## Table of density and mean nearest-neighbour distance: crystals of space group P-4m2

Using the chgnet package at the CHGNet 0.3.0+D3(BJ) level, I obtained the density and mean nearest-neighbour distance of 9 crystals of space group P-4m2, as listed below. I did not calculate the mean atomic mass. It is fixed by the chemical formula alone.

```
crystal,density (g/cm³),mean nearest-neighbour distance (Å),mean atomic mass (u)
ZrHfSe4,7.12,2.66,97.6
ZnCoTe2,6.43,2.47,94.9
CdHgS2,6.11,2.55,94.3
Cd2TeSe,5.67,2.70,107.8
Cd2TeS,5.36,2.63,96.1
Cd2SeS,5.18,2.57,84.0
MgHgI4,5.18,2.79,122.1
NbAlO4,5.08,1.91,30.6
AlInP2,3.81,2.40,50.9
```

Crystals with a larger mean nearest-neighbour distance mostly have a higher mean atomic mass as well. I note an exception in Cd2SeS and ZnCoTe2: Cd2SeS has the larger mean nearest-neighbour distance (2.57 Å, against 2.47 Å for ZnCoTe2), while its mean atomic mass of 84.0 u is lower than the 94.9 u of ZnCoTe2. The mean nearest-neighbour distance ranges from 1.91 Å for NbAlO4 up to 2.79 Å for MgHgI4.